**Elastic constant C33 and density of crystals of space group P-6m2**

For 16 crystals of space group P-6m2, I calculated elastic constant C33 and density with PET-MAD-S 1.6 in UPET 0.3.1, and the table collects them.

| crystal | C33 (GPa) | density (g/cm³) |
|---|---|---|
| La2Se2S | 106.14 | 4.467 |
| HfPt4Ge | 272.64 | 17.533 |
| Al4P2S3 | 138.41 | 2.610 |
| Li2Be2SbAs | 51.29 | 3.567 |
| Ta2Nb3C5 | 601.83 | 9.980 |
| Li2AgSbO4 | 60.75 | 4.851 |
| La2ZrS2N2 | 297.49 | 5.325 |
| W2SiGe | 478.43 | 12.631 |
| HfNbN2 | 557.56 | 11.243 |
| Zr2TaNbN4 | 533.50 | 9.448 |
| TiAlWC | 332.21 | 8.407 |
| Na2IN | 32.73 | 3.102 |
| Ca2Y2Sb2C | 97.76 | 4.174 |
| Sr2Ag2SbAs | 61.62 | 6.078 |
| NbW2CN2 | 609.97 | 13.162 |
| Na6PN | 83.01 | 1.933 |

There is a tendency for elastic constant C33 and density to rise together: where the elastic constant C33 is higher, the density is usually higher too. Compare Al4P2S3 with Li2AgSbO4: Al4P2S3 has the higher elastic constant C33, 138.41 GPa against 60.75 GPa, while its density of 2.610 g/cm³ is lower than the 4.851 g/cm³ of Li2AgSbO4.

The same thing happens with Ta2Nb3C5 and HfPt4Ge. Although Ta2Nb3C5 has a higher elastic constant C33 (601.83 GPa vs. 272.64 GPa), its density is lower, with 9.980 g/cm³ for Ta2Nb3C5 against 17.533 g/cm³ for HfPt4Ge. Mean density: 11.400 g/cm³ for the 3 crystals that contain tungsten, 6.485 g/cm³ for all the others. Of all entries, HfPt4Ge shows the highest density, 17.533 g/cm³, and Na6PN the lowest, 1.933 g/cm³. As with any calculation of this kind, it is not clear from these results whether all of these crystals can be made. Some have never been made.